## A table of crystals that contain aluminium and their minimum direct gap and effective hole mass

This table collects 15 crystals that contain aluminium together with their minimum direct gap and effective hole mass. The values come from calculations with mBJ, run in VASP. The crystal structures themselves come from an earlier relaxation with PBE, a separate method. The mean atomic mass in the table is not a result of the calculations. It follows directly from the chemical formula.

\begin{tabular}{lrrrr}
\hline
crystal & structure & mean atomic mass (u) & minimum direct gap (eV) & hole mass (mₑ) \\
\hline
Al2Ga3As3P2 & Imm2 & 55.0 & 2.182 & 0.271 \\
AlAs & zinc blende & 51.0 & 2.660 & 0.301 \\
AlGa2AsP2 & P3m1 & 50.5 & 2.247 & 0.306 \\
Al4As3P & I-42m & 45.5 & 2.248 & 0.332 \\
AlBP2 & Pm & 24.9 & 1.429 & 0.423 \\
YSc2Al2N5 & C2/m & 30.3 & 2.430 & 0.495 \\
Sc2Al2GaN5 & C2/m & 28.4 & 2.442 & 0.581 \\
Al2GaInN4 & Pm & 36.8 & 2.575 & 0.776 \\
AlGa4InN6 & P3m1 & 42.1 & 1.954 & 0.815 \\
ZnAl4CdO8 & F-43m & 29.6 & 4.908 & 1.165 \\
Y2ScAlO6 & P4/mmm & 34.6 & 3.509 & 1.191 \\
YAl2InN4 & Pm & 39.2 & 2.638 & 1.443 \\
ScAl2BiO6 & R3 & 40.4 & 4.000 & 1.797 \\
Al2Ga2SnO8 & C2/m & 33.9 & 4.522 & 3.247 \\
AlGaO3 & Cm & 28.9 & 5.144 & 4.088 \\
\hline
\end{tabular}

Crystals with a larger minimum direct gap mostly have a larger effective hole mass as well. The trend is not followed by AlAs and AlGa4InN6. The minimum direct gap of AlAs is larger (2.660 eV, against 1.954 eV for AlGa4InN6), while the effective hole mass of AlAs, at 0.301 mₑ, is smaller than the 0.815 mₑ of AlGa4InN6.